**Crystals of two elements compared by minimum optical phonon frequency and maximum zone-centre phonon frequency without LO shift**

For 8 crystals of two elements, minimum optical phonon frequency and maximum zone-centre phonon frequency without LO shift were calculated with MACE-MPA-0+D3(BJ), using MACE. The results are collected below. The mean atomic mass is not a calculated result. It follows from the chemical formula.

<table>
<tr><th>crystal</th><th>mean atomic mass (u)</th><th>min. optical phonon at Γ (cm⁻¹)</th><th>max. phonon at Γ, no LO shift (cm⁻¹)</th></tr>
<tr><td>NiP2 (C2/c)</td><td>40.21</td><td>166.13</td><td>400.8</td></tr>
<tr><td>Sb2Se3 (R-3m)</td><td>96.09</td><td>56.28</td><td>207.1</td></tr>
<tr><td>B2S3 (P3_121)</td><td>23.56</td><td>51.20</td><td>902.8</td></tr>
<tr><td>CdS (wurtzite)</td><td>72.23</td><td>32.56</td><td>289.0</td></tr>
<tr><td>MoSe2 (P6_3/mmc)</td><td>84.63</td><td>22.30</td><td>336.6</td></tr>
<tr><td>CdTe2 (Pa-3)</td><td>122.54</td><td>20.99</td><td>173.9</td></tr>
<tr><td>Sb2Se3 (Pnma)</td><td>96.09</td><td>17.74</td><td>202.6</td></tr>
<tr><td>Sb2Te3 (Pnma)</td><td>125.26</td><td>10.77</td><td>157.2</td></tr>
</table>

Most crystals with a higher maximum zone-centre phonon frequency without LO shift also have a higher minimum optical phonon frequency, with some exceptions. MoSe2 and Sb2Se3 (R-3m) go against this. MoSe2 has the higher maximum zone-centre phonon frequency without LO shift (336.6 cm⁻¹ against 207.1 cm⁻¹), yet its minimum optical phonon frequency, 22.30 cm⁻¹, is lower than that of Sb2Se3 (R-3m), 56.28 cm⁻¹. The minimum optical phonon frequency ranges from 10.77 cm⁻¹ for Sb2Te3 to 166.13 cm⁻¹ for NiP2.